Memo on band gaps of crystals of space group I-4m2

I ran PBE calculations in VASP 6.6.1 for 7 crystals of space group I-4m2 and collected their band gaps in the table below. Unlike the calculated columns, the mean atomic mass needs nothing beyond the formula.

```
crystal    band gap (eV)  mean atomic mass (u)
Al3In2As5            0.7                  68.5
AlGa2As3             0.6                  65.2
Ag2PdS2              0.0                  77.3
Ga8H                 0.0                  62.1
BeCd2S3              1.7                  55.0
AlGa2N3              2.2                  34.7
AlGa2P3              1.7                  43.2
```

The series AlGa2N3 2.2 eV, AlGa2P3 1.7 eV, AlGa2As3 0.6 eV changes one element down a group of the periodic table, and each step lowers the band gap. Sorting the table by mean atomic mass puts most crystals in roughly the reverse order by band gap, so a higher mean atomic mass usually means a smaller band gap. Not every crystal fits. Compared with Ga8H, Al3In2As5 has a higher mean atomic mass (68.5 u versus 62.1 u) but a larger band gap (0.7 eV versus 0.0 eV).